The table lists the Poisson's ratio and shear modulus of 16 crystals that contain niobium. The values were calculated with SevenNet-0 in SevenNet. The mean atomic mass comes from the formula alone, not from the calculations.

\begin{tabular}{lrrr}
\hline
crystal & Poisson's ratio & shear modulus (GPa) & mean atomic mass (u) \\
\hline
Nb3Al3C5 (P6\_3/mmc) & 0.29 & 99.72 & 38.16 \\
Sr2TiNbO6 (Fm-3m) & 0.29 & 77.26 & 41.20 \\
Nb2GaInO8 (P2) & 0.35 & 53.74 & 41.53 \\
Sr2NbRuO6 (P4/mmm) & 0.33 & 62.40 & 46.52 \\
TiTaNbAl9 (Fmm2) & 0.40 & 26.15 & 47.05 \\
TaNb3O8 (Cmmm) & 0.36 & 64.83 & 48.97 \\
ZrNbSi4 (P2/c) & 0.34 & 50.93 & 49.41 \\
Nb2S5 (I4/mmm) & 0.36 & 20.24 & 49.44 \\
Ba2NbFeO6 (Amm2) & 0.28 & 63.25 & 51.94 \\
NbC (zinc blende) & 0.41 & 39.26 & 52.46 \\
La3Y3TaNbO14 (P1) & 0.25 & 64.81 & 53.70 \\
ZrHf2NbO8 (P-42m) & 0.39 & 38.61 & 55.76 \\
TaNbO4 (Pmn2\_1) & 0.34 & 67.57 & 56.31 \\
Nb2GeC (R-3m) & 0.37 & 53.62 & 67.61 \\
TaNbCN (P-6m2) & 0.31 & 120.71 & 74.97 \\
Nb4As3P (P1) & 0.34 & 50.62 & 78.42 \\
\hline
\end{tabular}

The Poisson's ratio ranges from 0.25 for La3Y3TaNbO14 to 0.41 for NbC. The table shows a tendency. The higher the Poisson's ratio, the lower the shear modulus, in most cases. The tendency does not hold for TaNbCN and La3Y3TaNbO14. The Poisson's ratio of TaNbCN is higher: 0.31 against 0.25. But its shear modulus is higher: 120.71 GPa against 64.81 GPa.